### Computed maximum atomic spin moment and gap between filled and empty levels for selected point defects in crystals that contain antimony

For this exercise, the maximum atomic spin moment and gap between filled and empty levels of 8 point defects in crystals that contain antimony were calculated with HSE06@PBE, using GPAW, and collected in the table below. The calculations started from structures that had been relaxed with PBE+D3(BJ).

```
crystal    crystal structure                                            defect  max. spin moment of an atom (μB)  gap between filled and empty levels (eV)
NbSbI4Cl4               Imm2  Nb-on-I antisite (1-fold site), cell of 30 atoms                             0.676                                     0.937
Sb2O5                   Cmcm                         N-doped, cell of 42 atoms                             0.280                                     1.845
SbOF                    Pnma                       F vacancy, cell of 23 atoms                             0.275                                     1.484
SbAsF6                    Pm                        Ge-doped, cell of 32 atoms                             0.269                                     1.556
BiSbBr6                   R3                        Si-doped, cell of 32 atoms                             0.252                                     0.980
SbI3Cl8                  P-1                                          8.33% Se                             0.153                                     0.780
SbSBr                   Pnma                      Sb vacancy, cell of 23 atoms                             0.135                                     0.604
Sb2SeSI2              Pmn2_1        Sb vacancy (5-fold site), cell of 23 atoms                             0.124                                     0.400
```

In this set, the gap between filled and empty levels ranged from 0.400 eV for the Sb vacancy in Sb2SeSI2 to 1.845 eV for N-doped Sb2O5. As a rule, though not without exceptions, the crystals with the larger maximum atomic spin moment were also those with the larger gap between filled and empty levels. This did not hold for the Nb-on-I antisite in NbSbI4Cl4 and Ge-doped SbAsF6. Although the maximum atomic spin moment was larger for the Nb-on-I antisite in NbSbI4Cl4 (0.676 μB) than for Ge-doped SbAsF6 (0.269 μB), the gap between filled and empty levels of the Nb-on-I antisite in NbSbI4Cl4 (0.937 eV) was smaller than that of Ge-doped SbAsF6 (1.556 eV). The 3 crystals that contain iodine had a mean gap between filled and empty levels of 0.706 eV, against 1.294 eV for the rest.